Calculated surface energy and mean nearest-neighbour distance of films with (11-20) faces

The table below lists the surface energy and mean nearest-neighbour distance of 11 films with (11-20) faces, all calculated with MACE-MPA-0 in MACE.

| crystal | crystal structure | film | surface energy (J/m²) | mean nearest-neighbour distance (Å) |
|---|---|---|---|---|
| ZnCd2TeSe2(11-20) | P3m1 | 4.4 Å | 0.20 | 2.55 |
| MgZnSe2(11-20) | P3m1 | 4.1 Å | 0.29 | 2.44 |
| ScAgS2(11-20) | R3m | 3.8 Å | 0.33 | 2.46 |
| Ga2SbAs(11-20) | P3m1 | 10.6 Å | 0.40 | 2.52 |
| Al2SbP(11-20) | R3m | 16.6 Å | 0.48 | 2.43 |
| EuGdO2(11-20) | R3m | 3.8 Å | 0.52 | 2.24 |
| PbSbAsO6(11-20) | P312 | 5.2 Å | 0.59 | 1.89 |
| Si3Ge2SnC2(11-20) | P3m1 | 5.4 Å | 0.73 | 2.07 |
| LiBiO3(11-20) | R-3c | 10.8 Å | 0.82 | 1.98 |
| SrAs2O6(11-20) | P-31m | 7.4 Å | 0.87 | 1.88 |
| BN(11-20) | wurtzite | 7.6 Å | 2.81 | 1.50 |

As for the surface energy, the two ends of the range are marked by BN(11-20) with 2.81 J/m² and by ZnCd2TeSe2(11-20) with 0.20 J/m². On the whole, the mean nearest-neighbour distance falls as the surface energy rises: where the surface energy is higher, the mean nearest-neighbour distance is usually smaller. Not every pair follows the trend. Compare Ga2SbAs(11-20) and MgZnSe2(11-20): the surface energy is 0.40 J/m² for Ga2SbAs(11-20) and 0.29 J/m² for MgZnSe2(11-20), while the mean nearest-neighbour distance is 2.52 Å and 2.44 Å, so here the mean nearest-neighbour distance is larger for the crystal whose surface energy is higher.